Crystals of four elements: volume per atom, formation energy and density of states near the Fermi level

Calculations with PBEsol in VASP gave the volume per atom, formation energy and density of states near the Fermi level of 8 crystals of four elements, which are listed in the table.

```
crystal      structure  volume per atom (Å³)  formation energy (eV/atom)  DOS within 0.2 eV of the Fermi level (states/eV per atom)
ZrHf2NbN4         Cmmm                 11.22                       -1.79                                                       0.37
FeCoNiPt        P4/mmm                 11.97                       -0.07                                                       0.83
MnFeNiPd          Pmm2                 12.46                        0.03                                                       0.86
TiCo3Pt3Mo       P-4m2                 13.12                       -0.35                                                       0.75
CoNiMoSi6         P3m1                 13.65                       -0.36                                                       0.31
Cu2Ag3PdSn2        R3m                 16.46                       -0.02                                                       0.29
ZnInCdPd          P4mm                 17.52                       -0.23                                                       0.27
Ga3InSb2As2       P3m1                 27.02                       -0.15                                                       0.04
```

Where the volume per atom was larger, the density of states near the Fermi level was mostly lower. Not every pair followed it. MnFeNiPd had a larger volume per atom than ZrHf2NbN4 (12.46 Å³ against 11.22 Å³), but a density of states near the Fermi level of 0.86 states/eV per atom, which was higher than the 0.37 states/eV per atom of ZrHf2NbN4. Of all entries, Ga3InSb2As2 had the largest volume per atom, at 27.02 Å³, and ZrHf2NbN4 the smallest, at 11.22 Å³. The 3 crystals that contain nickel averaged 12.69 Å³ in volume per atom, while all other crystals averaged 17.07 Å³.